## Surface energy and mean nearest-neighbour distance for a set of films with (001) faces

We calculated the surface energy and mean nearest-neighbour distance of 10 films with (001) faces. The method was r2SCAN, and the program was VASP.

```
crystal,crystal structure,film,surface energy (J/m²),mean nearest-neighbour distance (Å)
Cs2Se(001),Pnma,21.4 Å,0.192,3.55
YSb(001),rock salt,12.2 Å,0.595,3.06
IrGe(001),Pnma,9.4 Å,1.638,2.46
HfNi2Si(001),Pmma,18.1 Å,2.656,2.41
Ni2Cu3(001),C2/m,3.9 Å,2.576,2.41
YN(001),rock salt,7.4 Å,1.158,2.37
HfN(001),rock salt,13.5 Å,1.626,2.20
MgZnO2(001),I4_1/amd,4.3 Å,0.938,2.10
HfSnO4(001),P2_1/m,13.6 Å,1.364,2.05
YAsO4(001),I4_1/a,11.1 Å,0.917,1.80
```

- Knowing the mean nearest-neighbour distance of a crystal here does not tell us much about its surface energy.
- The mean nearest-neighbour distance ranges from 1.80 Å for YAsO4(001) to 3.55 Å for Cs2Se(001).
- The mean nearest-neighbour distance is almost equal for HfNi2Si(001) (2.41 Å) and YN(001) (2.37 Å). The surface energy is not: 2.656 J/m² for HfNi2Si(001), 1.158 J/m² for YN(001).